These are calculated values, not measured ones: longitudinal speed of sound, shear modulus and formation energy for 16 crystals of space group Cmmm, computed with PBEsol using VASP. The calculations do not produce the mean atomic mass. It is taken from the formula. Calculations of this kind do not show whether all of these crystals can be made, and some of them exist only on paper.

```
crystal,mean atomic mass (u),longitudinal speed of sound (km/s),shear modulus (GPa),formation energy (eV/atom)
NbW2MoSi8,65,7.4,167.30,-0.519
Y3HfN4,63,7.1,148.08,-1.948
YSc2AlN4,33,8.9,134.31,-1.735
Y2ScAlN4,38,8.1,120.29,-1.551
YSc2InN4,44,7.7,119.04,-1.412
Hf4CN,123,5.1,106.44,-1.050
TiSnO4,38,7.8,99.37,-2.441
SrCaZr2O6,41,7.5,93.95,-3.367
AlMo,61,6.7,84.69,-0.124
ZrTi2C,50,6.4,65.86,-0.456
Ti6Co2NiW3,85,5.3,65.19,-0.210
SrCaCu4Si4,49,6.0,61.46,-0.421
Al3Cu5,50,5.8,60.31,-0.211
TiTa,114,4.4,43.01,0.058
Li6IBrCl4,33,4.3,18.49,-1.719
Al3In,49,4.5,17.05,0.133
```

NbW2MoSi8 has the highest shear modulus in the table at 167.30 GPa, and Al3In the lowest shear modulus at 17.05 GPa. There is a tendency for the longitudinal speed of sound to be higher where the shear modulus is higher. Y3HfN4 and TiSnO4 go against this: the shear modulus of Y3HfN4 is higher (148.08 GPa against 99.37 GPa), yet its longitudinal speed of sound is lower (7.1 km/s against 7.8 km/s).